This page gives calculated density and formation energy for 7 crystals that contain chlorine. The calculations were done in GPAW at the PBE+D3(BJ) level.

```
crystal     structure  density (g/cm³)  formation energy (eV/atom)
ZrSnCl8            P2            3.008                     -1.4987
ZrHfCl8           P-1            3.370                     -1.9552
ZrBr3Cl            P1            3.911                     -1.7252
Cu2SnP2Cl2       Fmm2            4.365                     -0.1958
CuSbPCl          P3m1            5.118                     -0.1856
CuBiSbCl         P3m1            6.063                     -0.1317
CuAu2Br2Cl       P3m1            8.664                     -0.0213
```

The formation energy ranges from -1.9552 eV/atom for ZrHfCl8 up to -0.0213 eV/atom for CuAu2Br2Cl. On the whole, the density and the formation energy go up together: a higher density tends to come with a higher formation energy. ZrHfCl8 and ZrSnCl8 go the other way. Although the density of ZrHfCl8 (3.370 g/cm³) is higher than that of ZrSnCl8 (3.008 g/cm³), the formation energy of ZrHfCl8 (-1.9552 eV/atom) is lower than that of ZrSnCl8 (-1.4987 eV/atom). The mean formation energy is -1.7264 eV/atom for the 3 crystals that contain zirconium and -0.1336 eV/atom for all other crystals in the table.